## Density, density of states at the Fermi level and volume per atom in a set of crystals of two elements

The values in the following table are density, density of states at the Fermi level and volume per atom for 8 crystals of two elements, all computed with PBE in the unnamed code.

<table>
<tr><th>crystal</th><th>structure</th><th>density (g/cm³)</th><th>DOS at the Fermi level (states/eV per atom)</th><th>volume per atom (Å³)</th></tr>
<tr><td>HfZn2</td><td>cubic Laves</td><td>10.35</td><td>1.4</td><td>16.5</td></tr>
<tr><td>TaO2</td><td>I4_1/amd</td><td>9.81</td><td>0.2</td><td>12.0</td></tr>
<tr><td>HfV2</td><td>cubic Laves</td><td>9.50</td><td>2.5</td><td>16.3</td></tr>
<tr><td>PdF2</td><td>rutile</td><td>5.65</td><td>0.8</td><td>14.2</td></tr>
<tr><td>NdB6</td><td>Pm-3m</td><td>4.89</td><td>0.9</td><td>10.1</td></tr>
<tr><td>LaB6</td><td>Pm-3m</td><td>4.72</td><td>0.1</td><td>10.2</td></tr>
<tr><td>YB6</td><td>Pm-3m</td><td>3.71</td><td>0.1</td><td>9.8</td></tr>
<tr><td>ScP</td><td>rock salt</td><td>3.36</td><td>0.1</td><td>18.7</td></tr>
</table>

In most pairs of crystals, the one with the higher density also has the higher density of states at the Fermi level. For TaO2 and NdB6 the order is different: TaO2 has the higher density (9.81 g/cm³ versus 4.89 g/cm³), while its density of states at the Fermi level (0.2 states/eV per atom) is lower than that of NdB6 (0.9 states/eV per atom).